## Results for crystals that contain oxygen: band gaps

Calculated band gaps for 13 crystals that contain oxygen are tabulated here. Method: LDA, program: GPAW 26.7.0. Relaxation was done separately, with PBE, ahead of these calculations. Unlike the other columns, the mean atomic mass needs no calculation: the formula fixes it.

| crystal | structure | mean atomic mass (u) | band gap (eV) |
|---|---|---|---|
| SrLaGaO4 | I4mm | 51.5 | 3.3 |
| MgSn5O6 | P3m1 | 59.5 | 0.8 |
| HfSnPb2O6 | P4/mmm | 80.8 | 2.2 |
| Li2BiSbO6 | Amm2 | 44.1 | 0.5 |
| Sr2TiSnO6 | P4/mmm | 43.8 | 2.6 |
| TaNbO5 | I4mm | 50.6 | 1.2 |
| Sr2ZrSnO6 | P4/mmm | 48.1 | 3.2 |
| Sr5Sb2PO12 | P-1 | 45.2 | 0.0 |
| CdSO4 | Pmn2_1 | 34.7 | 2.8 |
| SiGe3O8 | C2/m | 31.2 | 1.6 |
| InBiTeO2 | I4mm | 96.7 | 0.0 |
| PbAs2O6 | P-31m | 50.3 | 2.0 |
| TaBiO4 | Cmc2_1 | 75.7 | 2.3 |

SrLaGaO4 and TaNbO5 have nearly the same mean atomic mass (51.5 u and 50.6 u), but their band gap differs clearly: 3.3 eV against 1.2 eV. Across these entries the mean atomic mass and the band gap vary without a clear pattern between them. LDA usually gives band gaps below the measured values.